Calculation results for sheets that contain tantalum, layer spacing and energy above the bulk

Below are 18 sheets that contain tantalum. For each, the layer spacing and energy above the bulk were calculated. The calculations used PBE+D3(BJ) in GPAW 26.7.0.

\begin{tabular}{lrrr}
\hline
crystal & form & layer spacing (Å) & energy above the bulk (J/m²) \\
\hline
Ta3Br8 & 2 layers & 6.560 & 0.3 \\
TaPbPCl & 3 layers & 9.514 & 0.4 \\
TaPC2 & 2 layers & 12.564 & 0.5 \\
ZrHfTaS6 & 2 layers & 5.776 & 0.5 \\
Hf3TaSe7S & 2 layers & 6.076 & 0.5 \\
ZrHf2TaSe8 & 2 layers & 6.096 & 0.5 \\
Ta3TeS5 & 2 layers & 6.271 & 0.5 \\
TaAlTe4 & 2 layers & 6.523 & 0.5 \\
TaPtSeS3 & 2 layers & 5.776 & 0.5 \\
TaAsCl & 2 layers & 6.967 & 0.5 \\
Ta2PdSeS5 & 2 layers & 5.815 & 0.5 \\
HfTaTe2S2 & 2 layers & 6.412 & 0.6 \\
TaReS4 & 2 layers & 6.060 & 0.6 \\
Ta2Se3S & 2 layers & 6.244 & 0.6 \\
Ta2Nb2Se7S & 2 layers & 6.319 & 0.6 \\
Zr3TaTe8 & 2 layers & 6.567 & 0.6 \\
TaTeSe & 4 layers & 6.533 & 0.6 \\
TaTeS & 2 layers & 6.393 & 0.7 \\
\hline
\end{tabular}

No clear trend links the layer spacing to the energy above the bulk in these crystals.